The table lists the minimum direct gap and effective electron mass of 21 crystals that contain nitrogen, calculated with PBEsol in GPAW 26.7.0. The mean atomic mass is not a result of the calculations. It follows from the chemical formula.

| crystal | structure | mean atomic mass (u) | minimum direct gap (eV) | electron mass (mₑ) |
|---|---|---|---|---|
| MgZnSi2N4 | Pc | 25.2 | 4.0 | 0.3 |
| ZnCdC4S4N4 | I-4 | 29.3 | 3.7 | 2.5 |
| Si4GeSnN8 | P1 | 29.7 | 2.9 | 0.3 |
| Mg4ZrSi2SnN8 | P1 | 29.7 | 2.8 | 0.3 |
| Mg2SiSnN4 | I-4 | 31.4 | 2.4 | 0.3 |
| MgGeN2 | P2_1/c | 31.2 | 2.4 | 0.2 |
| Ge2SiN4 | Imma | 32.8 | 2.3 | 0.4 |
| LaBN2 | P-1 | 44.4 | 2.2 | 1.5 |
| ZrSi2N4 | R3m | 29.1 | 2.2 | 0.8 |
| Ca3NF3 | Pm-3m | 27.3 | 2.2 | 0.5 |
| SiGe5N8 | F-43m | 35.9 | 1.9 | 0.4 |
| ScIn2N3 | Cmc2_1 | 52.8 | 1.7 | 0.4 |
| TiMoN2O2 | C2/m | 34.0 | 1.6 | 0.9 |
| YScInN3 | Imm2 | 48.5 | 1.5 | 0.4 |
| Y5InN6 | C2/m | 53.6 | 1.3 | 0.3 |
| Y3Al3In2N8 | Cm | 43.1 | 1.3 | 0.5 |
| Y2AlInN4 | P3m1 | 47.0 | 1.1 | 0.2 |
| Y3Sc2InN6 | Cm | 46.3 | 0.9 | 0.3 |
| Lu2AsN | P3m1 | 109.7 | 0.9 | 0.3 |
| WN2 | Fd-3m | 70.6 | 0.7 | 0.1 |
| Ca3BiN | Pm-3m | 68.6 | 0.3 | 0.1 |

The largest and smallest values of the minimum direct gap are those of MgZnSi2N4 (4.0 eV) and Ca3BiN (0.3 eV). The table shows a tendency for the minimum direct gap and the mean atomic mass to vary in opposite directions. Although Si4GeSnN8 has a larger minimum direct gap than Ca3NF3 (2.9 eV and 2.2 eV), its mean atomic mass of 29.7 u is higher than the 27.3 u of Ca3NF3. Mg2SiSnN4 and ZrSi2N4 also run counter to the tendency. Although Mg2SiSnN4 has the larger minimum direct gap, at 2.4 eV compared with 2.2 eV, its mean atomic mass of 31.4 u is higher than the 29.1 u of ZrSi2N4. The mean minimum direct gap is 2.9 eV for the 4 crystals that contain magnesium and 1.7 eV for the rest.